Worked example: work function, density of states near the Fermi level and surface energy of films that contain tungsten

Below you will find 10 films that contain tungsten, together with their work function, density of states near the Fermi level and surface energy. These numbers were calculated using SIESTA 5.4.2 and PBE.

| crystal | crystal structure | film | work function (eV) | DOS within 0.2 eV of the Fermi level (states/eV per atom) | surface energy (J/m²) |
|---|---|---|---|---|---|
| WSiGe(010) | Cmmm | 12.1 Å | 4.27 | 0.5 | 1.741 |
| TaW(100) | P2/m | 9.4 Å | 3.33 | 0.8 | 3.395 |
| NbWSi4(100) | C2/m | 16.1 Å | 4.18 | 0.4 | 2.162 |
| AgW2(010) | Fmmm | 4.4 Å | 4.33 | 0.7 | 1.982 |
| TaWO4(100) | P-42_1m | 9.9 Å | 4.71 | 0.2 | 1.208 |
| W2Mo5(001) | C2/m | 5.2 Å | 3.33 | 1.2 | 3.348 |
| WMoN(110) | P2/m | 7.4 Å | 3.75 | 0.6 | 2.394 |
| VWN2(100) | Imm2 | 4.2 Å | 3.91 | 0.8 | 2.916 |
| Ta2WCN2(010) | Amm2 | 13.8 Å | 4.13 | 0.4 | 3.315 |
| W2Mo(001) | I4/mmm | 9.5 Å | 3.41 | 1.0 | 4.203 |

Broadly speaking, where the surface energy is higher, the work function is smaller. Compare Ta2WCN2(010) with WMoN(110). Although Ta2WCN2(010) has the higher surface energy of the two (3.315 J/m² and 2.394 J/m²), its work function of 4.13 eV is larger than the 3.75 eV of WMoN(110). If we pick out the 3 crystals that contain molybdenum, their average work function is 3.50 eV. For the others, it is 4.12 eV.